# Maximum zone-centre phonon frequency without LO shift, mean nearest-neighbour distance and density of crystals of two elements

We calculated maximum zone-centre phonon frequency without LO shift, mean nearest-neighbour distance and density for 11 crystals of two elements with HSEsol, using the unnamed code, and put the results in the table below.

```
crystal,"max. phonon at Γ, no LO shift (cm⁻¹)",mean nearest-neighbour distance (Å),density (g/cm³)
MoB (Cmcm),708.7,2.067,8.85
NbN (WC type),577.9,2.205,8.46
Zr2N (CdI2 type),527.4,2.252,6.79
TiSi2 (Cmcm),485.0,2.473,4.20
V2In (I4/mmm),329.6,2.589,7.85
Ti3Sn (Cu3Au type),264.2,2.905,6.28
VCo (CsCl type),263.1,2.488,7.70
NiMo (Pmma),261.0,2.544,10.33
IrMo (Pmma),232.4,2.684,16.80
Ta2Ru (I4/mmm),217.4,2.735,15.94
PtRu3 (Cu3Au type),199.5,2.665,15.46
```

- The range of maximum zone-centre phonon frequency without LO shift runs from 199.5 cm⁻¹ for PtRu3 up to 708.7 cm⁻¹ for MoB.
- Crystals with a larger mean nearest-neighbour distance mostly have a lower maximum zone-centre phonon frequency without LO shift.
- Ti3Sn and PtRu3 don't follow the trend. The mean nearest-neighbour distance of Ti3Sn is 2.905 Å, that of PtRu3 2.665 Å, yet Ti3Sn has the higher maximum zone-centre phonon frequency without LO shift: 264.2 cm⁻¹ against 199.5 cm⁻¹.
- There's a further exception with VCo and V2In. The mean nearest-neighbour distance of V2In (2.589 Å) is larger than that of VCo (2.488 Å), and yet the maximum zone-centre phonon frequency without LO shift of V2In, 329.6 cm⁻¹, is higher than that of VCo, 263.1 cm⁻¹.
- The mean nearest-neighbour distance of TiSi2 is 2.473 Å, that of VCo is 2.488 Å, so hardly any difference. Their maximum zone-centre phonon frequency without LO shift, though, is 485.0 cm⁻¹ versus 263.1 cm⁻¹.